Results for crystals of space group P-4m2 that contain nitrogen: lattice parameter a, minimum optical phonon frequency and maximum zone-centre phonon frequency without LO shift

For 8 crystals of space group P-4m2 that contain nitrogen, the table shows lattice parameter a, minimum optical phonon frequency and maximum zone-centre phonon frequency without LO shift. These are results of r2SCAN calculations run in the unnamed code. Mean atomic mass is taken from the formula rather than calculated.

```
crystal  mean atomic mass (u)   a (Å)  min. optical phonon at Γ (cm⁻¹)  max. phonon at Γ, no LO shift (cm⁻¹)
B2PN                       17  2.9021                              426                                920.57
B2AsN                      28  2.9877                              326                                861.84
Al2PN                      25  3.4800                              226                                530.14
InAlN2                     42  3.2918                              210                                647.58
Ga2AsN                     57  3.6040                              111                                469.72
In2PN                      69  3.8621                               90                                441.30
Ga4P3N                     48  3.7038                               90                                482.13
In2SbN                     91  3.9631                               59                                390.75
```

On the whole, the lattice parameter a is smaller where the maximum zone-centre phonon frequency without LO shift is higher. Ga4P3N and Ga2AsN are an exception. The maximum zone-centre phonon frequency without LO shift of Ga4P3N, 482.13 cm⁻¹, exceeds that of Ga2AsN, 469.72 cm⁻¹, yet the lattice parameter a of Ga4P3N is larger: 3.7038 Å against 3.6040 Å. In2SbN has the largest lattice parameter a in the table, at 3.9631 Å, and B2PN the smallest, at 2.9021 Å.